Calculated distance to the site's neighbours and substitution energy of point defects in crystals that contain platinum

What follows is a table of 9 point defects in crystals that contain platinum with their distance to the site's neighbours and substitution energy, each value calculated with SevenNet-0 in SevenNet.

| crystal | crystal structure | defect | mean distance to neighbours (Å) | substitution energy (eV) |
|---|---|---|---|---|
| SrPt3P | P4/nmm | K-doped, cell of 30 atoms | 3.344 | 1.905 |
| LiSc2Pt | Heusler | Y-doped, cell of 32 atoms | 2.957 | 0.320 |
| NiPt3 | Cu3Au type | Ru-doped, cell of 32 atoms | 2.778 | 0.642 |
| Pt3Se5S | – | Sb-doped, sheet, cell of 36 atoms | 2.739 | −0.414 |
| VPt3 | I4/mmm | Ni-doped, cell of 32 atoms | 2.708 | 0.186 |
| PdPt3Si3Ge | Pm | Al-doped, cell of 32 atoms | 2.691 | −0.843 |
| Cs2PtBr6 | Fm-3m | V-doped, cell of 36 atoms | 2.495 | −2.209 |
| Ca6PtO8 | Fm-3m | N-doped, cell of 60 atoms | 2.360 | 4.930 |
| BaPtSi3 | I4mm | Fe-doped, cell of 25 atoms | 2.328 | 1.475 |

The highest substitution energy belongs to N-doped Ca6PtO8 and the lowest substitution energy belongs to V-doped Cs2PtBr6, with values of 4.930 eV and −2.209 eV. In this set of crystals, knowing the distance to the site's neighbours tells you little about the substitution energy. N-doped Ca6PtO8 and Fe-doped BaPtSi3 have nearly the same distance to the site's neighbours, 2.360 Å and 2.328 Å, yet their substitution energies differ clearly, at 4.930 eV and 1.475 eV. The defects are all neutral, and their energies refer to atoms exchanged with the pure elements.